Germanium-doped crystals compared by distance to the site's neighbours, gap between filled and empty levels and change in volume per atom

Calculated with r2SCAN+rVV10 in the unnamed code, the distance to the site's neighbours, gap between filled and empty levels and change in volume per atom of 8 germanium-doped crystals are collected in the table below.

```
crystal,crystal structure,defect,mean distance to neighbours (Å),gap between filled and empty levels (eV),change in volume (%)
HgTe,zinc blende,"Ge-doped, cell of 32 atoms",2.8655,0.3,0.56
ZrS2,CdI2 type,"Ge-doped, cell of 27 atoms",2.8224,0.0,-0.32
CdSiP2,I-42d,"Ge-doped, cell of 40 atoms",2.5771,0.2,0.11
SiS2,Ibam,"Ge-doped, cell of 48 atoms",2.2157,2.8,0.45
AlGa2In3N6,Cm,"Ge-doped, cell of 36 atoms",1.9043,0.0,0.43
HgO,P3_221,"Ge-doped, cell of 24 atoms",1.7725,0.0,-3.17
Y2C3N6,C2/m,"Ge-doped, cell of 33 atoms",1.7483,1.0,5.29
ZrSiO4,I4_1/amd,"Ge-doped, cell of 36 atoms",1.7245,5.2,1.29
```

Splitting the table, the 3 crystals that contain silicon average 2.7 eV in gap between filled and empty levels, while the remaining ones average 0.3 eV. As a general tendency, a larger gap between filled and empty levels goes with a larger change in volume per atom in this table. Against the tendency, Ge-doped CdSiP2 shows a larger gap between filled and empty levels than Ge-doped AlGa2In3N6 (0.2 eV vs. 0.0 eV), while its change in volume per atom is smaller (0.11 % vs. 0.43 %).